For 6 crystals of two elements, we calculated the shear modulus, bulk modulus and density of states near the Fermi level. The calculations used rVV10 and were carried out in Quantum ESPRESSO 7.5.

| crystal | shear modulus (GPa) | bulk modulus (GPa) | DOS within 0.2 eV of the Fermi level (states/eV per atom) |
|---|---|---|---|
| LaMg (CsCl type) | 22 | 36.6 | 1.0 |
| LaIn (CsCl type) | 21 | 50.7 | 0.6 |
| ZrAs (rock salt) | 56 | 113.2 | 0.5 |
| ZrN (rock salt) | 141 | 241.7 | 0.3 |
| ZrSi (rock salt) | 46 | 110.1 | 0.3 |
| InN (rock salt) | 92 | 150.7 | 0.0 |

In most cases, the crystals with the higher bulk modulus show the lower density of states near the Fermi level. ZrAs and ZrSi break the pattern. The bulk modulus of ZrAs, 113.2 GPa, is higher than the 110.1 GPa of ZrSi. Even so, its density of states near the Fermi level is higher: 0.5 states/eV per atom against 0.3 states/eV per atom. The density of states near the Fermi level spans a range from 0.0 states/eV per atom for InN to 1.0 states/eV per atom for LaMg.